Below are surface energy and electron affinity for 6 films with (10-11) faces. Every value is a calculated result. The calculations used r2SCAN and were run in VASP 6.6.1.

<table>
<tr><th>crystal</th><th>crystal structure</th><th>film</th><th>surface energy (J/m²)</th><th>electron affinity (eV)</th></tr>
<tr><td>Ca2SF2(10-11)</td><td>P-3m1</td><td>9.0 Å</td><td>1.34</td><td>0.906</td></tr>
<tr><td>La2O3(10-11)</td><td>P-3m1</td><td>11.8 Å</td><td>1.32</td><td>0.854</td></tr>
<tr><td>GaSiO3(10-11)</td><td>P-31m</td><td>10.1 Å</td><td>1.25</td><td>3.451</td></tr>
<tr><td>CaZn2P2(10-11)</td><td>P-3m1</td><td>9.2 Å</td><td>1.06</td><td>3.768</td></tr>
<tr><td>BeF2(10-11)</td><td>P6_222</td><td>13.3 Å</td><td>0.70</td><td>2.386</td></tr>
<tr><td>SnSb2Te2S2(10-11)</td><td>R-3m</td><td>10.6 Å</td><td>0.08</td><td>4.391</td></tr>
</table>

The largest electron affinity in the table is that of SnSb2Te2S2(10-11), 4.391 eV. The smallest is that of La2O3(10-11), 0.854 eV. As a rule, the surface energy is lower in crystals whose electron affinity is larger. Ca2SF2(10-11) and La2O3(10-11) are an example of an exception. Although the electron affinity of Ca2SF2(10-11) is larger, at 0.906 eV against 0.854 eV, its surface energy is higher, at 1.34 J/m² against 1.32 J/m².